Table lists 9 crystals of space group P4/mmm that contain copper with Young's modulus, volume per atom, density and elastic constant C33, calculated with PET-OMat-S in UPET.

| crystal | Young's modulus (GPa) | volume per atom (Å³) | density (g/cm³) | C33 (GPa) |
|---|---|---|---|---|
| GaCuRe2 | 172.9 | 13.885 | 15.119 | 250.8 |
| InCuAu2 | 54.8 | 17.477 | 13.594 | 129.6 |
| TaCu2Ru | 184.6 | 13.885 | 12.231 | 239.8 |
| AlCu2Mo3 | 127.2 | 14.285 | 8.562 | 264.2 |
| LiCdCu6 | 76.4 | 12.969 | 8.013 | 107.1 |
| MnGa2Cu | 122.1 | 13.532 | 7.913 | 144.4 |
| La2VCuO6 | 79.3 | 12.068 | 6.719 | 207.3 |
| Al4Ni2CuAg | 120.2 | 13.315 | 6.184 | 148.6 |
| NaCuCl2 | 37.8 | 19.328 | 3.381 | 61.0 |

Range of elastic constant C33: from 61.0 GPa for NaCuCl2 to 264.2 GPa for AlCu2Mo3. Crystals with a higher elastic constant C33 mostly have a higher Young's modulus as well. Exception: AlCu2Mo3 has the higher elastic constant C33 (264.2 GPa vs 239.8 GPa for TaCu2Ru), but its Young's modulus is lower (127.2 GPa vs 184.6 GPa).